# Computed band gap, electron affinity and ionisation energy: films with (111) faces

The band gap, electron affinity and ionisation energy of 9 films with (111) faces in this table come from r2SCAN calculations in GPAW 26.7.0.

| crystal | crystal structure | film | band gap (eV) | electron affinity (eV) | ionisation energy (eV) |
|---|---|---|---|---|---|
| Rb2S(111) | antifluorite | 4.5 Å | 2.1 | 0.9 | 2.96 |
| K2S(111) | antifluorite | 4.3 Å | 2.4 | 0.9 | 3.23 |
| C(111) | diamond | 16.5 Å, H-capped | 3.0 | 0.5 | 3.47 |
| Mg3P2(111) | Pn-3m | 3.5 Å | 1.7 | 2.6 | 4.34 |
| Si(111) | diamond | 12.6 Å, H-capped | 1.2 | 3.7 | 4.89 |
| Sn(111) | diamond | 3.8 Å, H-capped | 0.9 | 4.2 | 5.07 |
| Rb2PdCl6(111) | Fm-3m | 17.1 Å | 1.6 | 5.5 | 7.02 |
| CaCl2(111) | fluorite | 3.8 Å | 5.7 | 2.0 | 7.72 |
| CaF2(111) | fluorite | 12.6 Å | 7.6 | 0.9 | 8.49 |

Of all crystals here, CaF2(111) has the largest band gap and Sn(111) the smallest. Crystals with a larger band gap mostly have a smaller electron affinity. An exception: CaCl2(111) has a larger band gap than Rb2S(111) (5.7 eV against 2.1 eV), while its electron affinity is larger (2.0 eV against 0.9 eV).